For 8 crystals of space group I4/mmm that contain palladium, the following table gives the maximum atomic spin moments as calculated with r2SCAN in VASP. For the structures, we rely on a prior relaxation with PBE. We take the mean atomic mass directly from the formula rather than from the calculations.

| crystal | mean atomic mass (u) | max. spin moment of an atom (μB) |
|---|---|---|
| Fe2Pd3Pt2 | 117.30 | 3.14 |
| SmGa2Pd2 | 100.53 | 5.32 |
| SmZn2Pd2 | 98.79 | 5.42 |
| Fe2Pd3 | 86.19 | 3.40 |
| Co3Pd2 | 77.93 | 2.09 |
| Ni3Pd2 | 77.78 | 0.87 |
| Fe3Pd2 | 76.08 | 3.10 |
| Co2Pd | 74.76 | 1.99 |

The maximum atomic spin moment is largest for SmZn2Pd2, at 5.42 μB, and smallest for Ni3Pd2, at 0.87 μB. The table shows a general tendency for the maximum atomic spin moment to increase along with the mean atomic mass, although not in every case. Compared with SmZn2Pd2, Fe2Pd3Pt2 has a higher mean atomic mass, 117.30 u against 98.79 u, but a maximum atomic spin moment that is smaller, 3.14 μB against 5.42 μB.